For 9 crystals of space group P-4m2 that contain antimony, the table gives the volume per atom, density and minimum direct gap as calculated with SCAN in VASP.

```
crystal     volume per atom (Å³)  density (g/cm³)  minimum direct gap (eV)
Al3InSb4                  30.596              4.6                     1.20
B2SbAs                    15.834              5.7                     1.07
Al3GaSb4                  29.216              4.5                     1.04
Al2SbAs                   25.962              4.0                     0.97
InAlSb2                   31.849              5.0                     0.68
GaAlSb2                   29.042              4.9                     0.64
Al3BSb4                   26.438              4.5                     0.34
Ga2SbP                    24.265              5.0                     0.30
AlGaIn2Sb4                31.806              5.3                     0.15
```

The density ranges from 4.0 g/cm³ for Al2SbAs to 5.7 g/cm³ for B2SbAs. The density and the minimum direct gap show no clear relation in this table.